## Computed effective electron mass and minimum direct gap of crystals of four elements

The following table gives calculated effective electron mass and minimum direct gap for 9 crystals of four elements. The calculations used BLYP as implemented in SIESTA. Before these calculations, the structures had been relaxed using r2SCAN. The mean atomic mass is given by the composition alone and requires no calculation of the crystal.

```
crystal	structure	electron mass (mₑ)	mean atomic mass (u)	minimum direct gap (eV)
Zr2TiGeO8	Cm	1.477	35.91	3.531
Zr2SiGeO8	Cm	1.178	34.26	3.587
HfSi2SnO8	Imm2	0.348	40.11	2.905
SrAgSCl	P4/nmm	0.289	65.75	1.383
SrAgHS	P4/nmm	0.273	57.14	1.469
BaCd2AsP	P4mm	0.210	93.61	0.577
MgZnCd2S4	P3m1	0.181	55.34	1.654
SnPb4Te3S2	R-3m	0.169	139.44	0.509
MgZn3CdSe5	Imm2	0.114	72.77	1.377
```

In most pairs of crystals, the one whose mean atomic mass is higher has the smaller effective electron mass. One departure from the trend concerns SrAgSCl and MgZnCd2S4. The mean atomic mass is 65.75 u for SrAgSCl and 55.34 u for MgZnCd2S4, while the effective electron mass is 0.289 mₑ and 0.181 mₑ respectively, so the effective electron mass of SrAgSCl is larger. Among the crystals listed, Zr2TiGeO8 has the largest effective electron mass, at 1.477 mₑ, and MgZn3CdSe5 the smallest effective electron mass, at 0.114 mₑ. The results say nothing about whether all of these crystals can be produced, and some are purely hypothetical.